Crystals of space group P6_3/mcm compared by Poisson's ratio and elastic constant C13

Here we collect calculated Poisson's ratio and elastic constant C13 for 7 crystals of space group P6_3/mcm. The calculations used MACE-MPA-0 and were run in MACE 0.3.16.

```
crystal,Poisson's ratio,C13 (GPa)
Zr5Bi3P,0.241,62
Zr5Bi3As,0.258,69
Ta3SnSe6,0.270,32
Sc5CoSb3,0.282,36
Zr5Bi3Sb,0.291,60
Ca6GaN5,0.329,29
Ba6GaN5,0.343,23
```

The Poisson's ratio and the elastic constant C13 tend to move in opposite directions here: a higher Poisson's ratio usually comes with a lower elastic constant C13. Compare Zr5Bi3Sb with Ta3SnSe6. Although Zr5Bi3Sb has the higher Poisson's ratio (0.291 versus 0.270), its elastic constant C13 of 60 GPa is higher than the 32 GPa of Ta3SnSe6. The Poisson's ratio is highest for Ba6GaN5 (0.343) and lowest for Zr5Bi3P (0.241).